Calculated values of substitution energy, density of states near the Fermi level, change in volume per atom and distance to the site's neighbours across tungsten-doped crystals that contain nitrogen

The table that follows reports the substitution energy, density of states near the Fermi level, change in volume per atom and distance to the site's neighbours of 11 tungsten-doped crystals that contain nitrogen, each calculated with r2SCAN in the unnamed code.

\begin{tabular}{lrrrrrr}
\hline
crystal & crystal structure & defect & substitution energy (eV) & DOS within 0.4 eV of the Fermi level (states/eV per atom) & change in volume (\%) & mean distance to neighbours (Å) \\
\hline
Zr2HfTiN4 & P2/m & W-doped, cell of 32 atoms & 3.73 & 0.35 & -1.227 & 2.26 \\
Ti2AlN & P6\_3/mmc & W-doped, cell of 32 atoms & 2.03 & 0.41 & -0.519 & 2.14 \\
MoN & P6\_3mc & W-doped, cell of 32 atoms & 0.44 & 0.36 & 0.045 & 2.16 \\
Zr2NbC2N & P-3m1 & W-doped, cell of 24 atoms & 1.53 & 0.25 & -0.885 & 2.25 \\
Hf8CN4 & R-3m & W-doped, cell of 52 atoms & 2.09 & 0.42 & -0.699 & 2.22 \\
TiMoN2 & C2/m & W-doped, cell of 32 atoms & 0.36 & 0.36 & 0.057 & 2.13 \\
TaMoCN & P3m1 & W-doped, cell of 32 atoms & 0.51 & 0.31 & -0.437 & 2.24 \\
Hf2InN & P6\_3/mmc & W-doped, cell of 32 atoms & 2.84 & 0.35 & -1.218 & 2.25 \\
NbN & WC type & W-doped, cell of 36 atoms & 1.63 & 0.08 & -0.443 & 2.19 \\
Nb4N3 & I4/mmm & W-doped, cell of 35 atoms & 1.98 & 0.37 & -0.391 & 2.19 \\
HfNbCN & R3m & W-doped, cell of 28 atoms & 1.92 & 0.31 & -0.566 & 2.23 \\
\hline
\end{tabular}

The change in volume per atom and the distance to the site's neighbours largely run against each other, so a larger change in volume per atom mostly comes with a smaller distance to the site's neighbours. The trend does not hold for W-doped Nb4N3 and W-doped Ti2AlN. Although the change in volume per atom of W-doped Nb4N3, −0.391 %, is larger than that of W-doped Ti2AlN, −0.519 %, its distance to the site's neighbours is larger, at 2.19 Å against 2.14 Å. W-doped TaMoCN and W-doped Hf8CN4 likewise do not follow the pattern: with a change in volume per atom of −0.437 %, W-doped TaMoCN lies above W-doped Hf8CN4 at −0.699 %, but the distance to the site's neighbours of W-doped TaMoCN, 2.24 Å, is larger than the 2.22 Å found for W-doped Hf8CN4. Each defect is taken as neutral, and its energy refers to exchange of atoms with the pure elements.